### Calculated band gaps for crystals that contain sulfur

This file covers 7 crystals that contain sulfur. Their band gaps are results of calculations with HSE06 in VASP, not measured values. All calculations start from structures previously relaxed with PBE. Mean atomic masses are derived from the formulas and do not depend on the calculations.

| crystal | mean atomic mass (u) | band gap (eV) |
|---|---|---|
| Zn4SO3 (P-43m) | 42.70 | 1.81 |
| Zn2CdS3 (I-4m2) | 56.56 | 2.67 |
| ScCuS2 (P3m1) | 43.16 | 1.95 |
| Mg3PbS4 (R3m) | 51.04 | 2.25 |
| Mg4Te2SeS (P4mm) | 57.93 | 1.70 |
| Cu3AsS4 (Pmn2_1) | 49.23 | 0.68 |
| LiScS2 (R-3m) | 29.00 | 2.55 |

The band gap ranges from 0.68 eV for Cu3AsS4 to 2.67 eV for Zn2CdS3. No systematic connection between the mean atomic mass and the band gap is apparent in these data.